The table lists the density and bulk modulus of 9 crystals of four elements, calculated with PET-MAD-S 1.6 in UPET. The mean atomic mass is not a calculated result but follows from the formula.

| crystal | structure | density (g/cm³) | bulk modulus (GPa) | mean atomic mass (u) |
|---|---|---|---|---|
| LiAgGeS3 | P2_1 | 3.7 | 42.0 | 47.3 |
| Y2ScAlN4 | R3m | 5.2 | 174.8 | 38.2 |
| Al2GaIn2N5 | Cm | 5.6 | 176.3 | 42.3 |
| Ba2HfPbO6 | P4/mmm | 8.3 | 139.5 | 75.6 |
| Cd2SiGeN4 | P3m1 | 6.2 | 133.8 | 47.7 |
| HfTa2CN2 | P3m1 | 14.3 | 236.0 | 96.7 |
| Mg2Hg4Te3S3 | P3m1 | 6.2 | 46.0 | 110.8 |
| Mg2Zn3Te4Se | Imm2 | 4.8 | 43.5 | 83.4 |
| Ta2NbWO8 | Imm2 | 9.1 | 249.1 | 63.9 |

- The highest bulk modulus belongs to Ta2NbWO8 and the lowest bulk modulus to LiAgGeS3.
- As a tendency, a higher bulk modulus goes with a higher density.
- Y2ScAlN4 and Mg2Hg4Te3S3 run against this: Y2ScAlN4 has the higher bulk modulus (174.8 GPa against 46.0 GPa), yet its density is lower, 5.2 g/cm³ against 6.2 g/cm³.
- Averaged over the 4 crystals that contain nitrogen, the bulk modulus is 180.2 GPa. The remaining crystals average 104.0 GPa.

Calculations of this kind do not show whether all of these crystals can be made, and some exist only on paper.